### Calculated distance to the site's neighbours and maximum atomic spin moment of antimony-doped crystals

Listed below are 9 antimony-doped crystals with their distance to the site's neighbours and maximum atomic spin moment. These are calculated values, obtained with PBE in VASP.

| crystal | crystal structure | defect | mean distance to neighbours (Å) | max. spin moment of an atom (μB) |
|---|---|---|---|---|
| GdPtBi | half-Heusler | Sb-doped, cell of 24 atoms | 2.870 | 6.803 |
| FeSe | NiAs type | Sb-doped, cell of 32 atoms | 2.640 | 2.416 |
| CoNiO2 | R-3m | Sb-doped, cell of 28 atoms | 2.263 | 2.314 |
| HfGeO4 | I4_1/a | Sb-doped, cell of 24 atoms | 2.023 | 0.247 |
| Si3N4 | P31c | Sb-doped, cell of 28 atoms | 2.045 | 0.217 |
| MgO | Pm-3n | Sb-doped, cell of 24 atoms | 2.280 | 0.207 |
| SnSiO4 | P2 | Sb-doped, cell of 36 atoms | 1.964 | 0.197 |
| Si3Ge3N8 | R3 | Sb-doped, cell of 28 atoms | 2.079 | 0.181 |
| ZnSiN2 | P3m1 | Sb-doped, +1.2% biaxial strain in the (0001) plane, cell of 36 atoms | 1.975 | 0.152 |

The distance to the site's neighbours ranges from 1.964 Å for Sb-doped SnSiO4 to 2.870 Å for Sb-doped GdPtBi. There is a general tendency for the distance to the site's neighbours to be larger where the maximum atomic spin moment is larger. An exception can be seen in Sb-doped HfGeO4, whose maximum atomic spin moment (0.247 μB) is larger than that of Sb-doped MgO (0.207 μB), while its distance to the site's neighbours (2.023 Å) is smaller than that of Sb-doped MgO (2.280 Å).